Table entries give the static permittivity, formation energy and electronic permittivity for 12 crystals that contain oxygen. These values come from r2SCAN calculations carried out in the unnamed plane-wave code.

| crystal | static relative permittivity | formation energy (eV/atom) | electronic relative permittivity |
|---|---|---|---|
| MgZnCdO3 (Cm) | 8.4 | -1.85 | 4.04 |
| Al2GaAg3O6 (C2/m) | 10.2 | -1.93 | 5.39 |
| Ba2CuAgO3 (Cm) | 10.4 | -1.74 | 4.24 |
| SrBiAsO6 (P312) | 11.0 | -1.69 | 3.82 |
| LaAgO2 (P6_3/mmc) | 11.5 | -2.37 | 4.47 |
| In2O3 (Pbcn) | 13.5 | -1.81 | 4.68 |
| ZrGeO4 (I4_1/amd) | 14.6 | -2.78 | 4.16 |
| TeO2 (P2_12_12_1) | 15.2 | -1.06 | 4.57 |
| SrTiO3 (R-3) | 16.6 | -3.33 | 4.29 |
| Th4Se3SO4 (I4mm) | 25.3 | -3.26 | 7.30 |
| CaTiO3 (P4mm) | 44.4 | -3.40 | 4.96 |
| Ba2ZrTiO6 (Fm-3m) | 127.0 | -3.51 | 5.13 |

The formation energy ranges from -3.51 eV/atom for Ba2ZrTiO6 to -1.06 eV/atom for TeO2. The formation energy and the static permittivity tend to move in opposite directions.

The tendency does not hold for TeO2 and Al2GaAg3O6. Of the two, TeO2 has the higher formation energy, at -1.06 eV/atom compared with -1.93 eV/atom. Its static permittivity, however, is higher: 15.2 compared with 10.2. SrBiAsO6 and MgZnCdO3 form a second exception. SrBiAsO6 has the higher formation energy of the two, at -1.69 eV/atom against -1.85 eV/atom. Its static permittivity, however, is higher than that of MgZnCdO3, at 11.0 against 8.4. A mean formation energy of -3.41 eV/atom is found for the 3 crystals that contain titanium. The rest of the table gives a mean of -2.05 eV/atom. Whether each of these crystals can actually be made is not shown by such calculations. Some are known only on paper.